This brief covers 8 films with (110) faces. For each, it gives work function, density of states near the Fermi level, mean nearest-neighbour distance and surface energy. The values come from r2SCAN+D3(BJ)-ATM calculations run in the unnamed code.

| crystal | crystal structure | film | work function (eV) | DOS within 0.2 eV of the Fermi level (states/eV per atom) | mean nearest-neighbour distance (Å) | surface energy (J/m²) |
|---|---|---|---|---|---|---|
| ZrTiC2(110) | P4/mmm | 20.5 Å | 4.063 | 0.1 | 2.221 | 1.8 |
| VO2(110) | P4_2/mnm | 6.4 Å | 5.536 | 0.2 | 1.803 | 0.5 |
| Sc5As4Se(110) | I4/m | 12.1 Å | 3.792 | 0.2 | 2.614 | 1.4 |
| TiWSi2Ge2(110) | F222 | 8.2 Å | 4.237 | 0.5 | 2.507 | 2.2 |
| IrO2(110) | Pa-3 | 6.9 Å | 5.321 | 0.6 | 1.930 | 2.4 |
| TiAl2Ag(110) | P4/mmm | 4.1 Å | 4.089 | 0.7 | 2.714 | 1.6 |
| Mo(110) | bcc | 11.1 Å | 4.517 | 0.7 | 2.654 | 3.3 |
| PdPt2(110) | I4/mmm | 5.9 Å | 5.459 | 1.8 | 2.722 | 2.2 |

The highest density of states near the Fermi level belongs to PdPt2(110), at 1.8 states/eV per atom. The lowest belongs to ZrTiC2(110), at 0.1 states/eV per atom. The trend is positive. A higher density of states near the Fermi level usually comes with a larger mean nearest-neighbour distance. IrO2(110) goes against this trend. Its density of states near the Fermi level is higher than that of Sc5As4Se(110), 0.6 states/eV per atom against 0.2 states/eV per atom. Yet its mean nearest-neighbour distance is smaller, 1.930 Å against 2.614 Å.